Crystals of space group Pm that contain nickel and their bulk modulus, formation energy, Young's modulus and Debye temperature

Below you'll find bulk modulus, formation energy, Young's modulus and Debye temperature for 13 crystals of space group Pm that contain nickel. These are calculated values. I used UPET 0.3.1 with PET-OMat-S.

| crystal | bulk modulus (GPa) | formation energy (eV/atom) | Young's modulus (GPa) | elastic Debye temperature (K) |
|---|---|---|---|---|
| FeNiP | 199.6 | -0.50 | 208 | 491.82 |
| Hf3Ni4Si | 154.4 | -0.49 | 107 | 255.70 |
| HfTi2Ni2Si3 | 125.0 | -0.48 | 130 | 367.54 |
| HfNiRu2Si4 | 160.0 | -0.44 | 161 | 379.19 |
| CoNi6IrSi4Ge4 | 156.8 | -0.40 | 168 | 399.43 |
| Ni2IrSi2Ge | 172.8 | -0.38 | 184 | 387.37 |
| Ni2PtSi2Ge | 155.2 | -0.38 | 137 | 332.27 |
| CoNiPt2Ge4 | 137.6 | -0.37 | 150 | 307.54 |
| Ni3PdSiGe3 | 133.8 | -0.35 | 136 | 351.61 |
| ScNbNi2 | 138.5 | -0.29 | 102 | 312.78 |
| Co2NiPdGe4 | 138.7 | -0.29 | 143 | 348.98 |
| Fe3Co3Ni5Pt | 175.6 | -0.09 | 231 | 440.59 |
| Co6NiPd | 165.5 | 0.05 | 231 | 457.52 |

- Group the crystals by whether they contain cobalt. The 5 that do have a mean Young's modulus of 185 GPa. The others come to 146 GPa.
- Crystals with a higher Young's modulus mostly have a higher Debye temperature as well. It's a tendency, not a rule.
- HfTi2Ni2Si3 and CoNiPt2Ge4 are a counterexample. With 150 GPa against 130 GPa, CoNiPt2Ge4 has the higher Young's modulus. But its Debye temperature is lower: 307.54 K, against 367.54 K for HfTi2Ni2Si3.